**Calculated volume per atom and density across crystals of space group P-6m2**

For 15 crystals of space group P-6m2, we calculated volume per atom and density with MACE-MPA-0 as implemented in MACE, and the results are collected below.

```
crystal	volume per atom (Å³)	density (g/cm³)
HfVAlC	14.26	7.817
Ti4TeS3	16.18	5.326
Mg3Au	21.27	5.269
Sc2PtSnO6	13.22	6.276
Cr6CoMo	12.25	7.911
ZnCuO2	11.37	5.875
Rb3BrCl2	38.70	2.912
NiCu9	11.90	8.802
SnSiO4	22.87	2.550
WMoB4	9.30	9.613
La2CuP2Se	30.85	4.326
CrWN2	9.34	11.724
Co3Pt2Re3	13.51	17.290
YGa3N4	13.04	5.638
TaNbIn2Se4	24.28	7.005
```

If you compare crystals two at a time, the one with the larger volume per atom mostly has the lower density. The tendency does not hold for Co3Pt2Re3 and ZnCuO2. The volume per atom is 13.51 Å³ for Co3Pt2Re3 and 11.37 Å³ for ZnCuO2, while the density is 17.290 g/cm³ and 5.875 g/cm³ respectively, so the density of Co3Pt2Re3 is higher. Co3Pt2Re3 is denser than ZnCuO2 even though it has the larger volume per atom. The reason is that its atoms are heavier on average, 140.7 u against 40.2 u. The volume per atom runs from 9.30 Å³ for WMoB4 up to 38.70 Å³ for Rb3BrCl2.